## Values of maximum gap near the Fermi level, distance to the site's neighbours and change in volume per atom calculated for point defects in crystals that contain gallium

Calculations with r2SCAN, carried out in the unnamed plane-wave code, provided the maximum gap near the Fermi level, distance to the site's neighbours and change in volume per atom of the 10 point defects in crystals that contain gallium given in the table.

| crystal | crystal structure | defect | max. gap near the Fermi level (eV) | mean distance to neighbours (Å) | change in volume (%) |
|---|---|---|---|---|---|
| Ga4SnSb2Te | I-42m | Al-doped, cell of 32 atoms | 0.4 | 2.68 | 0.1 |
| GaIn2AsP2 | Cc | 25% Sn | 0.5 | 2.64 | 2.4 |
| GaCdSbSe | R3m | S-doped, cell of 52 atoms | 0.5 | 2.55 | -0.6 |
| Ga7SbAs3P3 | Imm2 | S-doped, cell of 28 atoms | 0.8 | 2.46 | 0.2 |
| AlGaIn2N4 | I-4 | Si-doped, cell of 32 atoms | 1.4 | 1.78 | -0.7 |
| GaInO3 | P6_3/mmc | Se-doped, cell of 30 atoms | 1.5 | 2.46 | 5.5 |
| AlGa2In3P6 | P31m | Si-doped, cell of 36 atoms | 1.5 | 2.28 | -1.7 |
| AlGaAsP | Pm | Si-doped, cell of 48 atoms | 1.5 | 2.39 | 0.4 |
| GaN | zinc blende | P-doped, cell of 54 atoms | 1.7 | 2.19 | 2.5 |
| Ga2O3 | C2/m | N-doped, cell of 30 atoms | 2.1 | 1.94 | 0.8 |

In general, a larger maximum gap near the Fermi level is accompanied by a smaller distance to the site's neighbours. One deviation from the trend is found when Se-doped GaInO3 is compared with Si-doped AlGaIn2N4: with a larger maximum gap near the Fermi level (1.5 eV against 1.4 eV), Se-doped GaInO3 nevertheless has a distance to the site's neighbours that is larger (2.46 Å against 1.78 Å). Of the crystals listed, N-doped Ga2O3 has the largest maximum gap near the Fermi level (2.1 eV) and Al-doped Ga4SnSb2Te the smallest maximum gap near the Fermi level (0.4 eV).